**Point defects in crystals that contain sulfur compared by maximum shift of a host atom and outward shift of the neighbours**

For 10 point defects in crystals that contain sulfur, the following table gives the maximum shift of a host atom and outward shift of the neighbours. All values were calculated with PBE+D3(BJ), using VASP.

```
crystal    crystal structure                                                                                defect  max. shift of a host atom (Å)  mean outward shift of neighbours (Å)
WMoTe2S2                P3m1                                      W-on-Mo antisite (next to 6 S), cell of 36 atoms                           0.01                                 -0.01
WMoSe2S2               P-6m2                                                    Se-on-S antisite, cell of 24 atoms                           0.03                                  0.03
NbW3Se4S4                 Pm                                      S-on-Se antisite (site 1 of 4), cell of 24 atoms                           0.03                                 -0.02
ZrTiS4                 P-3m1                                            S vacancy (next to 3 Zr), cell of 23 atoms                           0.04                                  0.04
MoSeS                  P-6m2  Mo vacancy (next to 6 S), +0.8% biaxial strain in the (0001) plane, cell of 23 atoms                           0.06                                  0.03
ZrHfS4                 P-3m1                                                          Zr vacancy, cell of 23 atoms                           0.07                                 -0.04
ZrHfSe3S                P3m1                                                           S vacancy, cell of 23 atoms                           0.07                                  0.07
ZrHf2TiS8               P2/m                                   S vacancy (next to 2 Hf and 1 Zr), cell of 23 atoms                           0.08                                  0.05
Sb2S3                   R-3m                Sb vacancy, +1.5% biaxial strain in the (0001) plane, cell of 34 atoms                           0.18                                  0.10
ZrSnS4                  P2/m                                                          Sn vacancy, cell of 23 atoms                           0.87                                 -0.06
```

Of all the crystals listed, the Sn vacancy in ZrSnS4 has the largest maximum shift of a host atom (0.87 Å) and the W-on-Mo antisite in WMoTe2S2 the smallest (0.01 Å). Ordering the crystals by maximum shift of a host atom does not bring any evident order to their outward shift of the neighbours.